## Results for crystals that contain indium: density and mean nearest-neighbour distance

Calculations with PBE+D3(BJ) in VASP were carried out for 6 crystals that contain indium. The table gives the resulting density and mean nearest-neighbour distance. Unlike the other columns, the mean atomic mass is derived from the formula alone and was not calculated.

| crystal | structure | density (g/cm³) | mean nearest-neighbour distance (Å) | mean atomic mass (u) |
|---|---|---|---|---|
| In2PI | P3m1 | 5.6 | 2.861 | 96.9 |
| In4Sb3As | P-43m | 5.6 | 2.741 | 112.4 |
| AlInTeSe2 | R3m | 5.8 | 2.701 | 85.5 |
| In2SeS | Pm | 5.1 | 2.583 | 85.2 |
| InBP2 | R3 | 4.0 | 2.048 | 46.9 |
| InB5P2N4 | Amm2 | 3.2 | 1.588 | 23.9 |

- In general, the mean atomic mass is higher where the mean nearest-neighbour distance is larger, with some exceptions.
- One departure from the trend concerns In2PI and In4Sb3As. With a mean nearest-neighbour distance of 2.861 Å, In2PI lies above In4Sb3As at 2.741 Å, but its mean atomic mass, 96.9 u, is lower than that of In4Sb3As, 112.4 u.
- At the two ends of the range in mean nearest-neighbour distance are InB5P2N4, with 1.588 Å, and In2PI, with 2.861 Å.